Calculated here with LDA in VASP: maximum shift of a host atom and gap between filled and empty levels of 7 point defects in crystals that contain tin, one row per crystal.

| crystal | crystal structure | defect | max. shift of a host atom (Å) | gap between filled and empty levels (eV) |
|---|---|---|---|---|
| HfSnO4 | Cmmm | Hf-on-Sn antisite, cell of 24 atoms | 0.01 | 2.6 |
| Sn4Se3S5 | R3m | Se-on-S antisite (site 2 of 3), cell of 24 atoms | 0.01 | 0.2 |
| SiSn | Imm2 | Sn vacancy (site 3 of 3), cell of 29 atoms | 2.52 | 0.0 |
| SnPb2Se3 | P2/m | H interstitial, cell of 25 atoms | 0.33 | 0.0 |
| ZrHfNi2Sn2 | R3m | Ni vacancy (next to 1 Hf, 4 Sn and 3 Zr), cell of 23 atoms | 0.09 | 0.1 |
| SnC | zinc blende | H interstitial, cell of 33 atoms | 0.65 | 0.0 |
| HfGeSn2O8 | Cmm2 | Hf-on-Sn antisite (site 2 of 2), cell of 24 atoms | 0.01 | 2.3 |

Among the 3 crystals that contain hafnium, the mean gap between filled and empty levels comes to 1.7 eV, while the others have a mean of 0.1 eV. Sorting by gap between filled and empty levels roughly reverses the order by maximum shift of a host atom, with a larger gap between filled and empty levels usually meaning a smaller maximum shift of a host atom.